Calculated volume per atom, maximum atomic spin moment, band gap and density of crystals of space group Cmcm

Calculations with PBE in VASP gave the volume per atom, maximum atomic spin moment, band gap and density listed here for 6 crystals of space group Cmcm.

| crystal | volume per atom (Å³) | max. spin moment of an atom (μB) | band gap (eV) | density (g/cm³) |
|---|---|---|---|---|
| MgCr2O4 | 9.536 | 2.7 | 1.530 | 4.8 |
| VPO4 | 11.106 | 1.9 | 0.000 | 3.6 |
| FeAsO4 | 12.289 | 4.0 | 0.000 | 4.4 |
| VFeO4 | 12.336 | 4.0 | 0.000 | 3.8 |
| Hf3Co2Si3 | 15.191 | 0.2 | 0.000 | 10.1 |
| Hf3Ni2Si3 | 15.313 | 0.0 | 0.000 | 10.0 |

Crystals with a larger volume per atom mostly had a smaller band gap.